# Elastic constant C12, lattice parameter c, minimum optical phonon frequency and elastic constant C13 across crystals with the wurtzite structure

The table lists elastic constant C12, lattice parameter c, minimum optical phonon frequency and elastic constant C13 for 11 crystals with the wurtzite structure, calculated with MACE-MPA-0 in MACE 0.3.16.

| crystal | C12 (GPa) | c (Å) | min. optical phonon at Γ (cm⁻¹) | C13 (GPa) |
|---|---|---|---|---|
| SiC | 132.9 | 5.080 | 261 | 52 |
| GeC | 120.0 | 5.389 | 144 | 69 |
| BeO | 119.1 | 4.432 | 305 | 73 |
| SnC | 99.5 | 5.916 | 86 | 65 |
| AcN | 77.3 | 6.369 | 61 | 61 |
| AlP | 69.3 | 6.383 | 109 | 51 |
| GaP | 55.7 | 6.392 | 84 | 42 |
| MgSe | 39.4 | 6.894 | 59 | 33 |
| AlSb | 39.2 | 7.167 | 53 | 31 |
| GaSb | 35.7 | 7.135 | 48 | 25 |
| InSb | 33.0 | 7.614 | 35 | 22 |

Elastic constant C12 is highest for SiC, at 132.9 GPa, and lowest for InSb, at 33.0 GPa. In most pairs of crystals, the one with the larger lattice parameter c has the lower elastic constant C12. An exception: SiC has a larger lattice parameter c than BeO (5.080 Å, 4.432 Å), while its elastic constant C12 of 132.9 GPa is higher than the 119.1 GPa of BeO. Mean elastic constant C12: 117.5 GPa for the 3 crystals that contain carbon, 58.6 GPa for the rest. Down the group, elastic constant C12 falls at each step: AlSb 39.2 GPa, GaSb 35.7 GPa, InSb 33.0 GPa.